Crystals that contain silver: band gaps

The following band gaps values were obtained from CP2K calculations with PBE+D4. The set comprised 11 crystals that contain silver. The structures were not relaxed in these runs. They had been relaxed earlier with PBE. The mean atomic mass was not a result of the calculations. It followed from the chemical formula.

```
crystal	structure	mean atomic mass (u)	band gap (eV)
AgAu4	R-3m	179.2	0.0
Ag3Au	Cu3Au type	130.1	0.0
AgAu3As4O12	C2	59.5	1.5
LiAg	I4_1/amd	57.4	0.0
AgAuAs2O6	C2/c	55.1	1.7
LiAg5F6	P-3m1	55.0	0.0
Cu7AgO4	C2/m	51.4	0.4
Ag3AuAs4O12	C2	50.6	1.1
AgAsO3	C2/c	46.2	0.8
K5AgS3	P-62m	44.4	1.2
KAgHN	R3m	40.5	0.0
```

The data showed no consistent trend between the band gap and the mean atomic mass. A mean band gap of 1.3 eV was found for the 4 crystals that contain arsenic, compared with 0.2 eV for the remainder.